# Density of states near the Fermi level and net spin moment per atom for a set of films that contain manganese

For this exercise we took 7 films that contain manganese and calculated their density of states near the Fermi level and net spin moment per atom with r2SCAN+rVV10, using the unnamed plane-wave code. The results are in the table. Before these calculations, the crystal structures had been relaxed with PBEsol.

```
crystal,crystal structure,film,DOS within 0.2 eV of the Fermi level (states/eV per atom),net moment per atom (μB)
Mn3Sn(0001),P6_3/mmc,8.5 Å,0.923,2.4
MnPt3(111),Cu3Au type,6.7 Å,0.811,1.2
ZrMn2(10-10),P6_3/mmc,4.2 Å,0.797,1.7
MnCo2Si(110),Heusler,3.9 Å,0.732,1.5
LaMnAs(100),P4/nmm,6.0 Å,0.727,0.7
LaMnSi2(001),Cmcm,8.0 Å,0.530,0.7
MgMnGe(100),P4/nmm,9.6 Å,0.489,1.1
```

The density of states near the Fermi level alone did not fix the net spin moment per atom. For example, MnCo2Si(110) (0.732 states/eV per atom) and LaMnAs(100) (0.727 states/eV per atom) were very close in density of states near the Fermi level, but their net spin moment per atom values, 1.5 μB and 0.7 μB, were clearly apart. As a rule, a higher density of states near the Fermi level went along with a larger net spin moment per atom in this table. The rule was a tendency, and it had exceptions. The trend did not hold for every pair. LaMnAs(100) had the higher density of states near the Fermi level (0.727 states/eV per atom against 0.489 states/eV per atom), yet its net spin moment per atom (0.7 μB) was smaller than that of MgMnGe(100) (1.1 μB).